Crystals of three elements and their longitudinal speed of sound and mean nearest-neighbour distance

For 15 crystals of three elements, we calculated the longitudinal speed of sound and mean nearest-neighbour distance with MACE-MPA-0 as implemented in MACE. The column for mean atomic mass is derived from the formula, not from the calculations.

```
crystal      structure  mean atomic mass (u)  longitudinal speed of sound (km/s)  mean nearest-neighbour distance (Å)
CuAuSn2          P-3m1                 124.5                                3.25                                2.708
Ba2HfTe4        I4/mmm                 137.7                                3.26                                3.011
Mn6TeSe5           R32                  71.0                                3.86                                2.680
Hf4CoCu           C2/m                 139.4                                3.86                                2.783
ZnAlPd    half-Heusler                  66.3                                4.06                                2.576
NiRuGe2           P2_1                  76.3                                4.90                                2.435
NaLuO2        I4_1/amd                  57.5                                5.07                                2.244
TaNbMo            P3m1                 123.3                                5.09                                2.778
TiAlIr            I4mm                  89.0                                5.23                                2.643
Ga5As3P2          Imm2                  63.5                                5.24                                2.412
Mg3Zn4O7           R3m                  31.9                                6.54                                1.996
TaVP2             Imm2                  73.5                                6.68                                2.424
Al3AsP2           P3m1                  36.3                                7.25                                2.390
VWB4              Pmma                  46.3                                7.72                                1.927
Ti2CO             R-3m                  30.9                                8.53                                2.133
```

A higher longitudinal speed of sound generally goes with a smaller mean nearest-neighbour distance, although not in every case. The tendency does not hold for TaNbMo and ZnAlPd. Although TaNbMo has a higher longitudinal speed of sound, 5.09 km/s compared with 4.06 km/s, its mean nearest-neighbour distance of 2.778 Å is larger than the 2.576 Å of ZnAlPd.